### Maximum zone-centre phonon frequency without LO shift, elastic constant C33, transverse speed of sound and longitudinal speed of sound of crystals that contain sulfur

The table below lists the maximum zone-centre phonon frequency without LO shift, elastic constant C33, transverse speed of sound and longitudinal speed of sound of 19 crystals that contain sulfur, calculated with PET-MAD-S 1.6 in UPET.

```
crystal            max. phonon at Γ, no LO shift (cm⁻¹)  C33 (GPa)  transverse speed of sound (km/s)  longitudinal speed of sound (km/s)
Al2S3 (R-3c)                                     425.10        191                             4.453                                 8.0
ZrTi7S8 (P-6m2)                                  381.87        258                             4.124                                 7.0
Be2InCuS4 (I-42m)                                562.37        127                             3.241                                 6.0
Mg5TeSe2S2 (I4mm)                                356.62         75                             3.168                                 5.3
ScAlGa2S6 (R3)                                   372.28        149                             3.138                                 6.2
Ga2CuSbS2 (I-4m2)                                316.32         86                             2.567                                 4.7
Ge2PbS3 (P-3m1)                                  251.26         95                             2.549                                 4.4
ZnAlInS4 (R3m)                                   463.83        100                             2.530                                 5.4
MgPbSeS (R3m)                                    230.30        104                             2.333                                 4.1
GeSnTeS (P4/mmm)                                 118.16        143                             2.325                                 4.1
AlGaAg2S4 (I-4)                                  418.88         72                             2.188                                 4.6
CdAg2SiS4 (I-42m)                                493.54         79                             1.930                                 4.3
ZnHgS2 (P6_3mc)                                  321.84        116                             1.832                                 3.9
MgHgS2 (R3m)                                     332.36         87                             1.806                                 4.0
Ge4Te3SeS4 (R3m)                                 327.54         38                             1.562                                 3.2
Hg5TeS4 (I-4m2)                                  248.32         57                             1.319                                 3.0
Hg3TeSeS (P3m1)                                  244.58         76                             1.305                                 2.8
Hg6Te5S (P-4m2)                                  202.73         50                             1.289                                 2.7
Ag3SBr (R3)                                      275.02         47                             1.181                                 2.8
```

Crystals with a higher longitudinal speed of sound mostly had a higher maximum zone-centre phonon frequency without LO shift as well, though not in every case. GeSnTeS and Ag3SBr went against the tendency. The longitudinal speed of sound was higher for GeSnTeS (4.1 km/s) than for Ag3SBr (2.8 km/s), while the maximum zone-centre phonon frequency without LO shift of GeSnTeS (118.16 cm⁻¹) was lower than that of Ag3SBr (275.02 cm⁻¹). We saw the same kind of deviation for ScAlGa2S6 and CdAg2SiS4. Here ScAlGa2S6 showed the higher longitudinal speed of sound (6.2 km/s, compared with 4.3 km/s for CdAg2SiS4), but the maximum zone-centre phonon frequency without LO shift computed for ScAlGa2S6, 372.28 cm⁻¹, was lower than the 493.54 cm⁻¹ computed for CdAg2SiS4. Taking only the 6 crystals that contain tellurium gave a mean maximum zone-centre phonon frequency without LO shift of 249.66 cm⁻¹. The other crystals averaged 372.69 cm⁻¹. The highest maximum zone-centre phonon frequency without LO shift in the table was found for Be2InCuS4, at 562.37 cm⁻¹. The lowest maximum zone-centre phonon frequency without LO shift was that of GeSnTeS, at 118.16 cm⁻¹.

Whether all of these crystals can actually be made was not shown by the calculations, and some exist only on paper.